A table of density and mean nearest-neighbour distance for crystals that contain lead

We calculated the density and mean nearest-neighbour distance of 9 crystals that contain lead using WC as implemented in Quantum ESPRESSO 7.5. The table below collects the values. The column of mean atomic masses derived from the formulas, not from the calculations.

| crystal | structure | mean atomic mass (u) | density (g/cm³) | mean nearest-neighbour distance (Å) |
|---|---|---|---|---|
| Pb3BiN | Pm-3m | 168.92 | 11.00 | 2.725 |
| SnPb | P4/mmm | 162.95 | 9.00 | 3.079 |
| NaRePb2O6 | Fm-3m | 71.96 | 8.98 | 2.101 |
| PbSe | rock salt | 143.09 | 8.37 | 3.051 |
| BaZr2PbO6 | Amm2 | 62.30 | 7.08 | 2.161 |
| HgPbSe2 | P3m1 | 141.43 | 7.04 | 2.722 |
| Sc3PbC | Pm-3m | 70.82 | 6.41 | 2.442 |
| CaZrTiPbO6 | Pm | 48.24 | 6.00 | 2.011 |
| CsPbBr3 | cubic perovskite | 115.96 | 4.75 | 3.181 |

Crystals with a higher density mostly had a higher mean atomic mass as well. A counterexample came from BaZr2PbO6 and CsPbBr3: with 7.08 g/cm³ the density of BaZr2PbO6 was higher than the 4.75 g/cm³ of CsPbBr3, but its mean atomic mass of 62.30 u was lower than 115.96 u. At first sight CsPbBr3 might have been expected to be the denser material, since its atoms were heavier. Each of them, however, occupied 40.58 Å³ against 14.61 Å³ in BaZr2PbO6. With density equal to mean atomic mass over volume per atom, that tipped the balance toward BaZr2PbO6. The density ranged from 4.75 g/cm³ for CsPbBr3 to 11.00 g/cm³ for Pb3BiN. The density hardly separated BaZr2PbO6 from HgPbSe2 (7.08 g/cm³ against 7.04 g/cm³). The mean atomic mass did, at 62.30 u against 141.43 u.